This table holds the effective hole mass, minimum direct gap and effective electron mass that I calculated for 10 crystals of three elements. The calculations were done with PBE in Elk 10.4.9. The mean atomic mass is not a result of the calculations. It follows directly from the formula.

| crystal | structure | hole mass (mₑ) | minimum direct gap (eV) | mean atomic mass (u) | electron mass (mₑ) |
|---|---|---|---|---|---|
| SrZn2N2 | P-3m1 | 0.18 | 0.45 | 49.28 | 0.074 |
| Zn4TeSe3 | P-43m | 0.20 | 0.96 | 78.25 | 0.084 |
| MgZnTe2 | P3m1 | 0.28 | 1.22 | 86.22 | 0.111 |
| GaBP2 | P-4m2 | 0.24 | 0.76 | 35.62 | 0.257 |
| LiInS2 | I-42d | 0.60 | 2.15 | 46.47 | 0.306 |
| CsNaI2 | P-3m1 | 1.06 | 3.54 | 102.42 | 0.320 |
| Na5Br4Cl | I4/mmm | 1.26 | 4.16 | 47.00 | 0.338 |
| NaLiS2 | P6_3/mmc | 0.76 | 0.88 | 23.51 | 0.385 |
| LiAlO2 | R-3m | 1.78 | 6.30 | 16.48 | 0.503 |
| ScInN2 | R-3m | 0.42 | 2.31 | 46.95 | 0.713 |

Of all the crystals, LiAlO2 has the largest minimum direct gap, at 6.30 eV, and SrZn2N2 has the smallest, at 0.45 eV. As a rule, the minimum direct gap is larger where the effective hole mass is larger, though not in every case. An exception is NaLiS2: its effective hole mass (0.76 mₑ) is larger than that of MgZnTe2 (0.28 mₑ), yet its minimum direct gap (0.88 eV) is smaller than that of MgZnTe2 (1.22 eV).